Point defects in crystals that contain nickel: outward shift of the neighbours, maximum shift of a host atom and defect formation energy

With SevenNet 0.13.0, the outward shift of the neighbours, maximum shift of a host atom and defect formation energy were computed at the SevenNet-0 level for 8 point defects in crystals that contain nickel, which are collected in the following table.

```
crystal,crystal structure,defect,mean outward shift of neighbours (Å),max. shift of a host atom (Å),defect formation energy (eV)
Ni2B,I4/mcm,"Ni-on-B antisite, cell of 24 atoms",0.10,0.1,2.3
V2CoNiSi2,P-4m2,"Si-on-Ni antisite, cell of 24 atoms",0.07,0.1,0.8
NiPd2RuGe2,P-4m2,"Ru-on-Ni antisite, cell of 24 atoms",0.03,0.1,0.5
MnFeCo3Ni3,R-3m,"Co-on-Fe antisite, cell of 32 atoms",-0.01,0.0,0.3
Ni2Pd,P-3m1,"Pd vacancy, cell of 26 atoms",-0.03,0.0,1.1
CoNiSi4,R-3m,"Co-on-Ni antisite, cell of 24 atoms",-0.04,0.0,-0.3
FeNiP,P-62m,"Fe-on-Ni antisite, cell of 27 atoms",-0.04,0.1,-0.2
NiIr2Si6,I4/mmm,"Ni-on-Si antisite (next to 2 Ir, 2 Ni and 6 Si), cell of 36 atoms",-0.05,0.4,-0.7
```

For most crystals in the table, a larger outward shift of the neighbours is accompanied by a higher defect formation energy. One deviation is found for the Ru-on-Ni antisite in NiPd2RuGe2 and the Pd vacancy in Ni2Pd. The outward shift of the neighbours is 0.03 Å for the Ru-on-Ni antisite in NiPd2RuGe2 and −0.03 Å for the Pd vacancy in Ni2Pd, while the defect formation energy is 0.5 eV and 1.1 eV, so the defect formation energy of the Ru-on-Ni antisite in NiPd2RuGe2 is lower despite its larger outward shift of the neighbours. The highest defect formation energy in the table is found for the Ni-on-B antisite in Ni2B (2.3 eV), the lowest for the Ni-on-Si antisite in NiIr2Si6 (−0.7 eV). Of the crystals listed, 3 contain silicon. Their mean defect formation energy is −0.1 eV, against 0.8 eV for the remaining entries. Neutral defects are considered, with energies referenced to the pure elements for the atoms exchanged.